**Crystals that contain indium compared by formation energy and electron–phonon coupling constant**

Listed here are 11 crystals that contain indium together with their formation energy and electron–phonon coupling constant, each obtained from an r2SCAN calculation in the unnamed code.

```
crystal,structure,formation energy (eV/atom),electron–phonon coupling λ
In2Ni2SnSb,P-4m2,-0.165,0.363
In4AuPd,P4/mmm,-0.399,0.354
Hf2InC,P6_3/mmc,-0.847,0.173
In2Rh,antifluorite,-0.402,0.359
InAu2Sb,P-6m2,-0.168,0.531
InCuSn,half-Heusler,-0.011,0.415
In2Ni3Sn,P6/mmm,-0.215,0.204
V2InN,P6_3/mmc,-0.698,0.708
Mg3InC,Pm-3m,0.071,0.339
InCu6Sn,Fm-3m,0.051,0.309
InNi2Cu,I4/mmm,-0.064,0.134
```

The electron–phonon coupling constant ranges from 0.134 for InNi2Cu to 0.708 for V2InN. The electron–phonon coupling constant and the formation energy show no clear relation in this table. Averaged over the 3 crystals that contain nickel, the electron–phonon coupling constant is 0.234, against 0.398 for the rest.